### Computed minimum optical phonon frequency, maximum zone-centre phonon frequency without LO shift and mean nearest-neighbour distance of crystals of two elements

Listed here are 10 crystals of two elements together with their minimum optical phonon frequency, maximum zone-centre phonon frequency without LO shift and mean nearest-neighbour distance, each obtained from a PET-MAD-S 1.6 calculation in UPET.

| crystal | structure | min. optical phonon at Γ (cm⁻¹) | max. phonon at Γ, no LO shift (cm⁻¹) | mean nearest-neighbour distance (Å) |
|---|---|---|---|---|
| V2H | C222 | 191.5 | 1479 | 1.77 |
| Ta8C5 | R-3m | 125.6 | 680 | 2.18 |
| K2S3 | Cmc2_1 | 60.1 | 462 | 2.52 |
| Ge5Pb3 | Cm | 29.9 | 243 | 2.57 |
| V4Ag5 | I4/mmm | −29.4 | 330 | 2.61 |
| SrSi2 | Pnma | 61.7 | 513 | 2.68 |
| Zr5As4 | P6_3/mcm | 92.6 | 288 | 2.76 |
| Ti7Nb | Im-3m | −138.7 | 229 | 2.83 |
| CdSb2 | P2_1/m | 47.4 | 149 | 2.97 |
| SrAl2 | cubic Laves | 136.3 | 266 | 3.09 |

The mean nearest-neighbour distance and the maximum zone-centre phonon frequency without LO shift largely move against each other, and a lower maximum zone-centre phonon frequency without LO shift is found mostly among the crystals whose mean nearest-neighbour distance is larger. Among the crystals that break the pattern are SrSi2 and Ge5Pb3, where a larger mean nearest-neighbour distance for SrSi2 (2.68 Å against 2.57 Å) goes with a higher maximum zone-centre phonon frequency without LO shift (513 cm⁻¹ against 243 cm⁻¹). The same pattern is broken again by SrAl2 and Ti7Nb. Here SrAl2 shows the larger mean nearest-neighbour distance (3.09 Å, while Ti7Nb has 2.83 Å), and still the maximum zone-centre phonon frequency without LO shift of SrAl2, 266 cm⁻¹, is higher than the 229 cm⁻¹ of Ti7Nb. The mean nearest-neighbour distance ranges from 1.77 Å for V2H to 3.09 Å for SrAl2.

Imaginary phonon frequencies are written as negative numbers in this table, and any such entry means that the structure is not stable in this form.